For 17 crystals that contain nitrogen, the volume per atom, minimum direct gap and density shown below come from calculations with PBE+D3, run in VASP. Of all the numbers in the table, only the mean atomic mass is fixed by the formula instead of calculated.

```
crystal       structure  volume per atom (Å³)  mean atomic mass (u)  minimum direct gap (eV)  density (g/cm³)
BN          zinc blende                  5.91                    12                    8.816              3.5
ZnSiN2             R-3m                  8.61                    30                    2.827              5.9
GaAlN2           P4/mmm                  8.95                    31                    2.190              5.8
AlN            wurtzite                 10.49                    20                    4.180              3.2
Si3N4            P6_3/m                 10.53                    20                    4.465              3.2
MgSiN2              R3m                 10.86                    20                    1.558              3.1
GaAlN2            P-4m2                 11.01                    31                    2.774              4.7
GaAlN2           Pmc2_1                 11.02                    31                    2.956              4.7
AlB3N4            P-6m2                 11.09                    14                    2.592              2.2
GaInN2             R-3m                 11.17                    53                    0.607              7.9
AlBPN               R3m                 11.48                    21                    1.662              3.0
GaN            wurtzite                 11.57                    42                    1.815              6.0
GaIn2N3           P-3m1                 11.71                    57                    0.506              8.1
MgGeN2             P3m1                 12.09                    31                    0.181              4.3
AlBPN             P-6m2                 14.87                    21                    0.583              2.3
SnH5CN2Cl3         Amm2                 16.44                    23                    1.612              2.3
SnH5CI3N2          Amm2                 20.98                    45                    0.560              3.6
```

As a rule, mean atomic mass and density rise together in this table. AlBPN (P-6m2) and BN go against this tendency. AlBPN (P-6m2) has the higher mean atomic mass (21 u against 12 u), yet its density is lower than that of BN: 2.3 g/cm³ compared with 3.5 g/cm³.

Heavier atoms would normally mean higher density, but AlBPN (P-6m2) is less dense than BN because its atoms take up more room, 14.87 Å³ each against 5.91 Å³. Also at odds with the tendency are SnH5CI3N2 and ZnSiN2. Of the two, SnH5CI3N2 has the higher mean atomic mass, at 45 u against 30 u for ZnSiN2, and yet its density of 3.6 g/cm³ is lower than the 5.9 g/cm³ of ZnSiN2. Why would SnH5CI3N2 be less dense than ZnSiN2 when its atoms are heavier? Its volume per atom is 20.98 Å³, against 8.61 Å³ for ZnSiN2, and that accounts for the difference.